In this section we compare 15 films with (110) faces. With HSE06@PBE in GPAW 26.7.0, we calculate their electron affinity, ionisation energy and band gap, which the table lists. For the geometry, we rely on a prior relaxation with PBE.

```
crystal,crystal structure,film,electron affinity (eV),ionisation energy (eV),band gap (eV)
Li2BrCl(110),P4/mmm,16.0 Å,1.27,7.76,6.5
RbKCl2(110),P4/mmm,19.7 Å,1.07,7.09,6.0
Na2BrF(110),P4/mmm,14.0 Å,1.81,7.76,5.9
Li2O(110),antifluorite,11.5 Å,1.30,6.15,4.9
CaO(110),rock salt,3.4 Å,1.34,5.06,3.7
Li5H2I3(110),–,"11 Å, H at the surface",1.21,4.70,3.5
BaSe(110),rock salt,9.4 Å,1.75,4.57,2.8
ZnO(110),zinc blende,9.8 Å,4.81,7.50,2.7
CdSe(110),zinc blende,4.4 Å,3.68,6.34,2.7
ZnSe(110),zinc blende,14.2 Å,3.84,6.37,2.5
MgCdO2(110),P4/mmm,6.9 Å,3.61,5.39,1.8
GaP(110),zinc blende,9.7 Å,4.09,5.77,1.7
LiZnN(110),half-Heusler,10.4 Å,3.16,4.66,1.5
Pb2SeS(110),P4/mmm,9.2 Å,3.52,4.78,1.3
RbAu(110),CsCl type,17.8 Å,2.69,3.67,1.0
```

The electron affinity and the band gap mostly move in opposite directions: a larger electron affinity usually comes with a smaller band gap. The trend breaks for ZnO(110) and RbAu(110). Although the electron affinity of ZnO(110) is larger (4.81 eV, compared with 2.69 eV for RbAu(110)), the band gap of ZnO(110) is larger (2.7 eV, compared with 1.0 eV). Li2BrCl(110) has the largest band gap in the table (6.5 eV), and RbAu(110) has the smallest band gap (1.0 eV).